## Computed volume per atom and density for a set of crystals of space group P4/mmm

The table lists the volume per atom and density of 20 crystals of space group P4/mmm, calculated with EAM in LAMMPS 22 Jul 2025. Unlike the other columns, the mean atomic mass needs no calculation beyond the formula.

```json
[
  {"crystal": "Al6AgAu", "volume per atom (Å³)": 16.8, "mean atomic mass (u)": 58.34, "density (g/cm³)": 5.774},
  {"crystal": "TaW", "volume per atom (Å³)": 16.8, "mean atomic mass (u)": 182.39, "density (g/cm³)": 18.052},
  {"crystal": "Ta5CoMo4", "volume per atom (Å³)": 16.3, "mean atomic mass (u)": 134.75, "density (g/cm³)": 13.716},
  {"crystal": "PdPt3", "volume per atom (Å³)": 14.9, "mean atomic mass (u)": 172.91, "density (g/cm³)": 19.246},
  {"crystal": "TiCu", "volume per atom (Å³)": 14.7, "mean atomic mass (u)": 55.71, "density (g/cm³)": 6.297},
  {"crystal": "Ti2CoCu", "volume per atom (Å³)": 14.4, "mean atomic mass (u)": 54.55, "density (g/cm³)": 6.271},
  {"crystal": "Fe2CoPd5", "volume per atom (Å³)": 13.7, "mean atomic mass (u)": 87.84, "density (g/cm³)": 10.681},
  {"crystal": "Fe3Pd4Pt", "volume per atom (Å³)": 13.6, "mean atomic mass (u)": 98.54, "density (g/cm³)": 12.062},
  {"crystal": "Fe2CoPt5", "volume per atom (Å³)": 13.4, "mean atomic mass (u)": 143.25, "density (g/cm³)": 17.748},
  {"crystal": "Fe4CoPd5", "volume per atom (Å³)": 13.3, "mean atomic mass (u)": 81.44, "density (g/cm³)": 10.152},
  {"crystal": "Fe6Pd5Pt", "volume per atom (Å³)": 13.3, "mean atomic mass (u)": 88.52, "density (g/cm³)": 11.083},
  {"crystal": "FeCoPd2", "volume per atom (Å³)": 13.3, "mean atomic mass (u)": 81.90, "density (g/cm³)": 10.257},
  {"crystal": "Al2Ni9Pd", "volume per atom (Å³)": 12.1, "mean atomic mass (u)": 57.39, "density (g/cm³)": 7.894},
  {"crystal": "NiCu5", "volume per atom (Å³)": 11.7, "mean atomic mass (u)": 62.74, "density (g/cm³)": 8.877},
  {"crystal": "Fe2CoNi4Pd", "volume per atom (Å³)": 11.7, "mean atomic mass (u)": 63.98, "density (g/cm³)": 9.075},
  {"crystal": "Fe2CoNi", "volume per atom (Å³)": 11.5, "mean atomic mass (u)": 57.33, "density (g/cm³)": 8.313},
  {"crystal": "CoCu", "volume per atom (Å³)": 11.4, "mean atomic mass (u)": 61.24, "density (g/cm³)": 8.899},
  {"crystal": "FeCoNi5Pt", "volume per atom (Å³)": 11.2, "mean atomic mass (u)": 75.42, "density (g/cm³)": 11.143},
  {"crystal": "Co2Ni5Pt", "volume per atom (Å³)": 11.2, "mean atomic mass (u)": 75.80, "density (g/cm³)": 11.204},
  {"crystal": "Fe2CoNi5", "volume per atom (Å³)": 11.1, "mean atomic mass (u)": 58.01, "density (g/cm³)": 8.660}
]
```

- Crystals with a higher mean atomic mass mostly have a higher density as well.
- Al6AgAu goes against this: its mean atomic mass is higher than that of Fe2CoNi (58.34 u against 57.33 u), yet its density is lower (5.774 g/cm³ against 8.313 g/cm³).
- Why is Al6AgAu less dense than Fe2CoNi despite heavier atoms? Its volume per atom is larger (16.8 Å³ against 11.5 Å³), and this accounts for the difference.
- Fe2CoPd5 and Co2Ni5Pt also break the trend. Fe2CoPd5 has the higher mean atomic mass, 87.84 u against 75.80 u, yet its density is lower than that of Co2Ni5Pt, 10.681 g/cm³ against 11.204 g/cm³.
- More room per atom (13.7 Å³ for Fe2CoPd5, 11.2 Å³ for Co2Ni5Pt) makes Fe2CoPd5 the less dense of the two, even though its atoms are heavier.
- The series Fe2CoNi5 8.660 g/cm³, Fe2CoPd5 10.681 g/cm³, Fe2CoPt5 17.748 g/cm³ changes one element down a group, and each step gives a rise in density.